## The ionisation energy and band gap of films that contain gallium

The table below lists the ionisation energy and band gap of 13 films that contain gallium, which we calculate with RPBE in SIESTA 5.4.2. The calculations start from crystal structures relaxed with PBEsol.

```
crystal	crystal structure	film	ionisation energy (eV)	band gap (eV)
ScGaInN3(11-20)	P3m1	9.5 Å	4.138	0.20
GaInAs2(11-20)	R3m	6.2 Å	4.751	0.38
Ga4InSb5(11-20)	R3m	8.8 Å	4.344	0.74
AlGa3In2As6(10-10)	P31m	18.4 Å	4.659	0.97
GaInN2(11-20)	P3m1	6.7 Å	5.196	1.09
LiGaTe2(11-20)	R3m	6.5 Å	5.186	1.10
AlGa2SbAs2(100)	Imm2	4.1 Å	4.728	1.24
Al2GaN3(100)	Cmc2_1	4.7 Å	5.289	1.95
Ga3As2P(10-10)	P6_3mc	3.4 Å	5.058	2.01
Ga2O3(100)	C2/m	6.0 Å	6.879	2.35
AlGaO3(11-20)	R3c	9.8 Å	6.885	2.35
NbGaO4(010)	Cmmm	6.7 Å	7.005	2.87
MgScGaO4(11-20)	R3m	4.9 Å	5.295	3.25
```

NbGaO4(010) has the highest ionisation energy in the table, 7.005 eV, and ScGaInN3(11-20) has the lowest, 4.138 eV. The ionisation energy and the band gap largely go together: a higher ionisation energy usually comes with a larger band gap. The tendency does not hold for GaInAs2(11-20) and AlGa3In2As6(10-10). With 4.751 eV against 4.659 eV, GaInAs2(11-20) has the higher ionisation energy, yet its band gap is smaller: 0.38 eV against 0.97 eV. Another exception appears with GaInN2(11-20) and AlGa2SbAs2(100). The ionisation energy of GaInN2(11-20) is higher, 5.196 eV compared with 4.728 eV for AlGa2SbAs2(100), but its band gap (1.09 eV) is smaller than that of AlGa2SbAs2(100) (1.24 eV).